**Crystals that contain aluminium: volume per atom, effective electron mass, formation energy and minimum direct gap**

For 8 crystals that contain aluminium, the volume per atom, effective electron mass, formation energy and minimum direct gap given below were calculated at the LDA level using GPAW.

| crystal | volume per atom (Å³) | electron mass (mₑ) | formation energy (eV/atom) | minimum direct gap (eV) |
|---|---|---|---|---|
| ScAlO3 (R32) | 9.8 | 1.74 | -3.5899 | 4.545 |
| LiAlS2 (R-3m) | 15.2 | 0.50 | -1.3905 | 2.971 |
| Al2SeS (P6_3mc) | 22.4 | 0.47 | -0.8119 | 2.225 |
| ZnAlInS4 (I-4) | 20.9 | 0.23 | -0.9249 | 2.158 |
| TaAlGe2O6 (Fm-3m) | 10.9 | 0.27 | -2.2613 | 2.006 |
| Al4As3P (Amm2) | 21.8 | 0.30 | -0.5001 | 1.278 |
| AlGa2InS6 (R3) | 18.3 | 0.11 | -0.8049 | 1.179 |
| AlGa2SbP2 (I-4m2) | 22.4 | 0.11 | -0.3245 | 0.554 |

As a rule, though not without exception, the crystals with a higher formation energy also show a larger volume per atom. The tendency does not hold for Al4As3P and Al2SeS. Although Al4As3P has a higher formation energy (-0.5001 eV/atom, against -0.8119 eV/atom for Al2SeS), its volume per atom of 21.8 Å³ is smaller than the 22.4 Å³ of Al2SeS.